### Table of band gap on the k-point mesh and net spin moment per atom for crystals of space group Fdd2 that contain oxygen

The following table summarises band gap on the k-point mesh and net spin moment per atom for 11 crystals of space group Fdd2 that contain oxygen. The values were computed in VASP at the r2SCAN level. Structures relaxed previously with PBE+U were used for these calculations. Zero stands for any gap under 0.1 eV. The column of mean atomic mass is derived from the chemical formula alone.

```
crystal     mean atomic mass (u)  gap on the k-point mesh (eV)  net moment per atom (μB)
V2MnAs2O10                    31                          0.85                     0.467
Rb2NiC2O6                     32                          1.59                     0.000
NaLiMnO3                      22                          1.81                     0.500
Fe2S2O9                       25                          0.00                     0.000
NiAg2Ge2O6                    47                          0.75                     0.182
K2FeC2O6                      23                          1.01                     0.000
Co2Te2O9                      40                          0.00                     0.235
CaV2P2O10                     24                          0.86                     0.133
Ti2Co2O7                      30                          0.94                     0.000
Tl2NiSi2O6                    56                          1.88                     0.182
SrVOF4                        33                          1.68                     0.143
```

For the crystals listed, the mean atomic mass shows no clear dependence on the net spin moment per atom.